The table below lists the energy above the bulk and minimum direct gap of 11 sheets that contain gallium, all calculated with PBE+D3(BJ) in Quantum ESPRESSO.

```
crystal            form  energy above the bulk (J/m²)  minimum direct gap (eV)
GaTlS2         2 layers                         0.391                     0.42
Ga3InSe4       2 layers                         0.312                     1.32
GaSb2AsP2  single layer                         0.475                     0.78
GaIn3Se3S      2 layers                         0.315                     1.21
GaInS2         4 layers                         0.321                     0.84
GaBiCS         2 layers                         0.382                     0.26
GaIn2Se2S  single layer                         0.297                     1.80
GaInSe2        4 layers                         0.316                     0.77
GaAsP2     single layer                         0.829                     0.32
Ga2SeS     single layer                         0.306                     2.30
Ga3P3H2    single layer                         0.345                     1.39
```

- Of all the crystals listed, Ga2SeS has the largest minimum direct gap, 2.30 eV, while GaBiCS has the smallest, 0.26 eV.
- Here the two properties run against each other: where the minimum direct gap is larger, the energy above the bulk is usually lower.
- An exception appears with GaSb2AsP2 and GaBiCS. Although GaSb2AsP2 has the larger minimum direct gap (0.78 eV against 0.26 eV), its energy above the bulk of 0.475 J/m² is higher than the 0.382 J/m² of GaBiCS.
- The 5 crystals that contain selenium have a mean minimum direct gap of 1.48 eV. For the others, the mean is 0.67 eV.